**Calculated mean nearest-neighbour distance and lattice parameter c of crystals with the rock-salt structure**

For 6 crystals with the rock-salt structure, the table gives the mean nearest-neighbour distance and lattice parameter c obtained from PET-OMat-S calculations in UPET.

```
crystal  mean nearest-neighbour distance (Å)  c (Å)
TbBi                                  3.1779  6.356
DyBi                                  3.1660  6.332
FeN                                   2.0164  4.033
MnSe                                  2.7114  9.392
VN                                    2.0628  4.125
HoBi                                  3.1547  6.310
```

Crystals with a larger lattice parameter c mostly have a larger mean nearest-neighbour distance as well. Compare MnSe and DyBi. Although the lattice parameter c of MnSe is larger (9.392 Å against 6.332 Å), its mean nearest-neighbour distance (2.7114 Å) is smaller than the 3.1660 Å of DyBi. The largest lattice parameter c in the table belongs to MnSe (9.392 Å), the smallest to FeN (4.033 Å).